# A table of volume per atom, bulk modulus and shear modulus for crystals of four elements

Below are calculated values of the volume per atom, bulk modulus and shear modulus for 10 crystals of four elements, obtained with PET-MAD-S 1.6 in UPET.

```
crystal,structure,volume per atom (Å³),bulk modulus (GPa),shear modulus (GPa)
TaNbMoP3,Amm2,15.3,175.67,113.53
ScAl4Ga3N8,Pm,11.3,189.92,101.23
NaLiMo2O6,R32,10.8,134.24,77.03
ScAlIn4N6,P3m1,14.5,147.26,57.96
ZrHfIn3Au3,Fmm2,19.8,103.65,32.03
Ba3CdSiGe4,Cm,27.4,43.50,25.68
LiAgPdH2,Cmcm,10.8,63.83,21.23
Zn2Cd2TeSe3,Pmm2,27.1,50.12,20.54
Cs2SrPbF6,Fm-3m,22.1,43.34,19.03
La4ZnHgSe8,I-4,32.2,44.48,16.45
```

On the whole, crystals with a higher bulk modulus tend to have a smaller volume per atom, although the trend is not without exceptions. A counterexample is TaNbMoP3, whose bulk modulus (175.67 GPa) is higher than that of LiAgPdH2 (63.83 GPa) but whose volume per atom (15.3 Å³) is larger than the value for LiAgPdH2 (10.8 Å³).